Here you find 15 crystals of two elements with their refractive index, shear modulus and density, each calculated with PBE+D3(BJ) in VASP.

<table>
<tr><th>crystal</th><th>structure</th><th>long-wavelength refractive index</th><th>shear modulus (GPa)</th><th>density (g/cm³)</th></tr>
<tr><td>MgCl2</td><td>Pmma</td><td>1.702</td><td>8.3</td><td>2.32</td></tr>
<tr><td>SiS2</td><td>P4_2/nmc</td><td>2.312</td><td>21.1</td><td>2.50</td></tr>
<tr><td>BaCl2</td><td>CdI2 type</td><td>1.662</td><td>5.8</td><td>3.25</td></tr>
<tr><td>BaCl2</td><td>fluorite</td><td>1.716</td><td>11.9</td><td>3.52</td></tr>
<tr><td>HfCl4</td><td>P2/c</td><td>1.800</td><td>6.5</td><td>3.90</td></tr>
<tr><td>BaCl2</td><td>Pnma</td><td>1.808</td><td>12.1</td><td>3.92</td></tr>
<tr><td>CdCl2</td><td>CdI2 type</td><td>1.871</td><td>10.2</td><td>4.07</td></tr>
<tr><td>CsH</td><td>CsCl type</td><td>1.918</td><td>10.0</td><td>4.09</td></tr>
<tr><td>CsBr</td><td>CsCl type</td><td>1.743</td><td>8.8</td><td>4.42</td></tr>
<tr><td>PI3</td><td>R-3</td><td>2.686</td><td>7.8</td><td>4.73</td></tr>
<tr><td>ScI3</td><td>P-31m</td><td>2.366</td><td>9.0</td><td>4.78</td></tr>
<tr><td>SbI3</td><td>P-31m</td><td>2.764</td><td>6.4</td><td>5.15</td></tr>
<tr><td>AsI3</td><td>P-31m</td><td>2.917</td><td>7.1</td><td>5.16</td></tr>
<tr><td>TaF5</td><td>I4/m</td><td>1.529</td><td>18.5</td><td>5.20</td></tr>
<tr><td>HfSe2</td><td>CdI2 type</td><td>3.581</td><td>27.2</td><td>7.69</td></tr>
</table>

The shear modulus is highest for HfSe2, at 27.2 GPa, and lowest for BaCl2 (CdI2 type), at 5.8 GPa. The density and the shear modulus show no clear relation in this table. The density is 5.15 g/cm³ for SbI3 and 5.20 g/cm³ for TaF5, almost equal. The shear modulus, however, is 6.4 GPa for SbI3 and 18.5 GPa for TaF5.